Poisson's ratio, Young's modulus and bulk modulus of crystals that contain indium

For 11 crystals that contain indium, the Poisson's ratio, Young's modulus and bulk modulus were calculated with SevenNet-l3i5+D3(BJ) in SevenNet 0.13.0 and collected in the table below.

| crystal | Poisson's ratio | Young's modulus (GPa) | bulk modulus (GPa) |
|---|---|---|---|
| Na2InH4IO4 (P4/nmm) | 0.3299 | 33.51 | 33 |
| GaIn7Se8 (Cm) | 0.3147 | 31.25 | 28 |
| AlGa2InSbAs3 (Cm) | 0.3184 | 63.05 | 58 |
| YInO3 (R32) | 0.3311 | 148.33 | 146 |
| AlInCu2O4 (Imm2) | 0.3503 | 141.61 | 158 |
| GaIn4P5 (I-4) | 0.2600 | 88.66 | 62 |
| Ga7InSe8 (Cm) | 0.3001 | 37.36 | 31 |
| AlInCu2O4 (P2/m) | 0.3503 | 142.65 | 159 |
| GaInS3 (R3c) | 0.4131 | 36.43 | 70 |
| ScZnInO4 (R3m) | 0.3464 | 133.54 | 145 |
| ScInCdO4 (R3m) | 0.3815 | 97.84 | 138 |

The highest Poisson's ratio in the table belonged to GaInS3 (0.4131), the lowest to GaIn4P5 (0.2600). Where the Poisson's ratio was higher, the bulk modulus was mostly higher too. An example that did not follow was GaInS3 against YInO3. The Poisson's ratio was 0.4131 for GaInS3 and 0.3311 for YInO3, yet the bulk modulus of GaInS3 (70 GPa) was lower than that of YInO3 (146 GPa). Na2InH4IO4 and YInO3 showed that a similar Poisson's ratio (0.3299 against 0.3311) need not mean a similar bulk modulus: they had 33 GPa and 146 GPa.